The table gives band gaps of 8 crystals of space group P3m1 that contain sulfur. These are calculated values, obtained with PBE in FLEUR. The crystal structures were relaxed beforehand with PBEsol. The mean atomic mass is not a calculated result. It follows from the formula.

```json
[
  {"crystal": "Hg2SeS", "band gap (eV)": 0.000, "mean atomic mass (u)": 128.1},
  {"crystal": "LuCuS2", "band gap (eV)": 1.265, "mean atomic mass (u)": 75.7},
  {"crystal": "ZnPb2SeS2", "band gap (eV)": 0.000, "mean atomic mass (u)": 103.8},
  {"crystal": "Zn6CdHgS8", "band gap (eV)": 0.934, "mean atomic mass (u)": 60.1},
  {"crystal": "Zn2SeS", "band gap (eV)": 1.585, "mean atomic mass (u)": 60.4},
  {"crystal": "Cd2SeS", "band gap (eV)": 0.787, "mean atomic mass (u)": 84.0},
  {"crystal": "Sn2SeS", "band gap (eV)": 0.000, "mean atomic mass (u)": 87.1},
  {"crystal": "CuInS2", "band gap (eV)": 0.000, "mean atomic mass (u)": 60.6}
]
```

- Crystals with a higher mean atomic mass mostly have a smaller band gap.
- The trend fails for Cd2SeS and CuInS2. Of the two, Cd2SeS has the higher mean atomic mass, at 84.0 u against 60.6 u. Yet its band gap of 0.787 eV is larger than the 0.000 eV of CuInS2.
- A similar mean atomic mass does not mean a similar band gap. Zn2SeS and CuInS2 show 60.4 u and 60.6 u, but 1.585 eV and 0.000 eV.